Effective hole mass and effective electron mass of crystals of space group P6_3mc

We now look at 6 crystals of space group P6_3mc. Their effective hole mass and effective electron mass, as given below, come from GLLB-SC calculations carried out in GPAW 26.7.0. The crystal structures used here had been relaxed beforehand with r2SCAN. The mean atomic mass is simply worked out from the formula, so it is not a result of the calculations.

| crystal | mean atomic mass (u) | hole mass (mₑ) | electron mass (mₑ) |
|---|---|---|---|
| TiSiC2 | 25 | 0.8 | 0.482 |
| Al2BN3 | 18 | 0.8 | 0.368 |
| Si2SnC3 | 35 | 0.5 | 0.650 |
| ZrSiC2 | 36 | 0.4 | 0.316 |
| ZnHgS2 | 83 | 0.3 | 0.114 |
| SnC | 65 | 0.2 | 0.084 |

There is a general tendency for the effective hole mass to be larger in crystals whose effective electron mass is larger. Compare Si2SnC3 with Al2BN3. Although the effective electron mass of Si2SnC3 (0.650 mₑ) is larger than that of Al2BN3 (0.368 mₑ), the effective hole mass of Si2SnC3 (0.5 mₑ) is smaller than that of Al2BN3 (0.8 mₑ). Si2SnC3 has the largest effective electron mass of the table, 0.650 mₑ. At the other end is SnC, with 0.084 mₑ. For the 3 crystals that contain silicon, the mean effective electron mass comes to 0.483 mₑ. The remaining crystals average 0.189 mₑ.